Values of volume per atom and formation energy calculated for crystals that contain tungsten

Calculations with PBE, carried out in CP2K, provided the volume per atom and formation energy of the 9 crystals that contain tungsten given in the table. The mean atomic mass depends only on the chemical formula and is therefore not a result of the calculations.

| crystal | structure | volume per atom (Å³) | formation energy (eV/atom) | mean atomic mass (u) |
|---|---|---|---|---|
| Ti2W3 | C2/m | 16.157 | 0.00 | 129.5 |
| TaW6Mo | P2/m | 16.217 | −0.04 | 172.5 |
| WS3 | P4/nmm | 32.569 | −0.14 | 70.0 |
| Ti2WMoSi4 | Pmm2 | 14.754 | −0.31 | 61.0 |
| VWCS | R3m | 12.373 | −0.38 | 69.7 |
| WMoO6 | P4cc | 13.960 | −2.04 | 47.0 |
| Na2WO4 | spinel | 14.118 | −2.22 | 42.0 |
| WO3 | Cmcm | 14.126 | −2.22 | 58.0 |
| ZrWO5 | Pmn2_1 | 14.674 | −2.63 | 50.7 |

Where the mean atomic mass is higher, the volume per atom is mostly larger too. This trend is not followed by VWCS and ZrWO5. For VWCS, the mean atomic mass is 69.7 u and the volume per atom is 12.373 Å³, while for ZrWO5 they are 50.7 u and 14.674 Å³. Thus the mean atomic mass of VWCS is higher, but its volume per atom is smaller.

The volume per atom is largest for WS3 (32.569 Å³) and smallest for VWCS (12.373 Å³). For WS3 and VWCS, nearly identical mean atomic masses (70.0 u vs 69.7 u) are accompanied by distinctly different volumes per atom (32.569 Å³ vs 12.373 Å³). The volumes obtained with PBE are, as a rule, slightly larger than the measured ones, which makes the densities slightly too low.